Crystals of three elements: volume per atom and density

For 10 crystals of three elements, volume per atom and density were calculated with PBE, using VASP. The table gives the results. Mean atomic mass is a property of the formula, not a result of these runs.

<table>
<tr><th>crystal</th><th>structure</th><th>volume per atom (Å³)</th><th>density (g/cm³)</th><th>mean atomic mass (u)</th></tr>
<tr><td>KTmI4</td><td>P1</td><td>47.4</td><td>4.18</td><td>119.27</td></tr>
<tr><td>Ag2IBr</td><td>P4/mmm</td><td>27.2</td><td>6.46</td><td>105.64</td></tr>
<tr><td>GaB3Sb4</td><td>P3m1</td><td>20.9</td><td>5.86</td><td>73.65</td></tr>
<tr><td>RbPd4N3</td><td>Amm2</td><td>18.3</td><td>6.27</td><td>69.15</td></tr>
<tr><td>AlB2Sb3</td><td>P6/mmm</td><td>20.4</td><td>5.62</td><td>68.98</td></tr>
<tr><td>Hg2Ru2O7</td><td>Fd-3m</td><td>12.5</td><td>8.65</td><td>65.03</td></tr>
<tr><td>BaSc2C2</td><td>P4/mmm</td><td>17.3</td><td>4.82</td><td>50.25</td></tr>
<tr><td>ZrNb2N4</td><td>Pm</td><td>12.3</td><td>6.41</td><td>47.58</td></tr>
<tr><td>MgZn5S6</td><td>P3m1</td><td>20.6</td><td>3.64</td><td>45.30</td></tr>
<tr><td>Li3ZrN2</td><td>I4/mmm</td><td>12.7</td><td>3.06</td><td>23.34</td></tr>
</table>

47.4 Å³ for KTmI4 is the largest volume per atom listed. The smallest is 12.3 Å³, for ZrNb2N4. As a rule, where the volume per atom is larger, the mean atomic mass is higher too.

Against the trend, MgZn5S6 has a larger volume per atom than Hg2Ru2O7, 20.6 Å³ against 12.5 Å³, and a mean atomic mass that is lower, 45.30 u against 65.03 u. Likewise, Li3ZrN2 does not follow the rule when set against ZrNb2N4. Its volume per atom is larger (12.7 Å³ against 12.3 Å³), but its mean atomic mass is lower (23.34 u against 47.58 u). With volume per atom values of 12.5 Å³ and 12.7 Å³, Hg2Ru2O7 and Li3ZrN2 are almost alike. In mean atomic mass they are not: 65.03 u against 23.34 u.